The table lists 9 films with (0001) faces with their work function and mean nearest-neighbour distance. We calculate all values with LDA in VASP 6.6.1.

```
crystal          crystal structure                     film  work function (eV)  mean nearest-neighbour distance (Å)
Pb(0001)                       hcp                   17.5 Å               4.055                               3.3942
Mg3Cd3Sn2(0001)                  –  10 Å, Cd at the surface               4.226                               3.0658
Mg3In3Sn2(0001)                  –  10 Å, In at the surface               4.190                               3.0485
LiHg3(0001)               P6_3/mmc                    9.4 Å               4.351                               2.9400
Mg3Zn3Sn2(0001)                  –  10 Å, Zn at the surface               4.517                               2.8197
Ge(0001)                       hcp                    5.0 Å               4.276                               2.7878
MoSi2(0001)                 P6_222                    6.6 Å               4.419                               2.5010
Al3Ni2(0001)                 P-3m1                   19.7 Å               4.370                               2.3916
Ti3AgS3(0001)             P6_3/mmc                   11.2 Å               4.362                               2.3818
```

As a rule, a larger work function comes with a smaller mean nearest-neighbour distance. The rule is a tendency, not a law. Ti3AgS3(0001) has a work function of 4.362 eV and a mean nearest-neighbour distance of 2.3818 Å. Mg3Zn3Sn2(0001) has a larger work function, 4.517 eV. Its mean nearest-neighbour distance, 2.8197 Å, is nonetheless larger. This pair goes against the trend. The mean nearest-neighbour distance of Pb(0001) is 3.3942 Å. This is the largest value here. The smallest value belongs to Ti3AgS3(0001), at 2.3818 Å.